### Table of density of states near the Fermi level and net spin moment per atom for films with (010) faces

For 8 films with (010) faces, we calculated the density of states near the Fermi level and net spin moment per atom with LDA, running SIESTA 5.4.2. Here is what came out. For the geometry, we relied on structures relaxed earlier with PBEsol.

\begin{tabular}{lrrrr}
\hline
crystal & crystal structure & film & DOS within 0.2 eV of the Fermi level (states/eV per atom) & net moment per atom (μB) \\
\hline
NbMn(010) & Cmmm & 11.1 Å & 1.18 & 0.3 \\
FeCo(010) & Cmme & 5.9 Å & 1.09 & 2.2 \\
TiTaAl3Co(010) & Amm2 & 5.6 Å & 1.00 & 0.0 \\
NbMnP(010) & Pnma & 7.1 Å & 0.95 & 0.4 \\
FeNiB(010) & Ima2 & 7.5 Å & 0.86 & 0.8 \\
RbCuBr3(010) & Pbcn & 12.2 Å & 0.74 & 0.0 \\
MnCoP(010) & Pnma & 6.8 Å & 0.71 & 0.9 \\
Zr2VN3(010) & Immm & 6.7 Å & 0.48 & 0.0 \\
\hline
\end{tabular}

The density of states near the Fermi level ranges from 0.48 states/eV per atom for Zr2VN3(010) up to 1.18 states/eV per atom for NbMn(010). Put side by side, the net spin moment per atom and density of states near the Fermi level values show no clear pattern.